Films with (010) faces, band gap and surface energy from calculation

Calculations with PBE in VASP 6.6.1 give the band gap and surface energy of the 11 films with (010) faces shown in the table.

| crystal | crystal structure | film | band gap (eV) | surface energy (J/m²) |
|---|---|---|---|---|
| Ca2ZnSn(010) | Amm2 | 8.7 Å | 0.0 | 0.682 |
| Al2InAs3(010) | Imm2 | 6.2 Å | 0.2 | 0.718 |
| K2TaAgS4(010) | Fddd | 6.8 Å | 2.4 | 0.149 |
| AlGa2SbAs2(010) | Cm | 4.2 Å | 1.5 | 0.435 |
| HfSnO4(010) | Cmmm | 10.4 Å | 1.2 | 1.214 |
| LiInSe2(010) | Pna2_1 | 4.3 Å | 2.2 | 0.309 |
| GaIn2AsP2(010) | Imm2 | 6.2 Å | 0.4 | 0.611 |
| TiMo2(010) | Fmmm | 9.1 Å | 0.0 | 2.362 |
| KLaAl8(010) | C2/m | 4.4 Å | 0.0 | 0.832 |
| Al5Cu3Rh2(010) | Cm | 6.1 Å | 0.0 | 1.487 |
| YVSi2(010) | Pmc2_1 | 10.8 Å | 0.0 | 1.370 |

Band gap and surface energy tend to move in opposite directions, a larger band gap mostly going with a lower surface energy. Although the band gap of HfSnO4(010) is larger than that of Ca2ZnSn(010) (1.2 eV against 0.0 eV), its surface energy is higher (1.214 J/m² against 0.682 J/m²).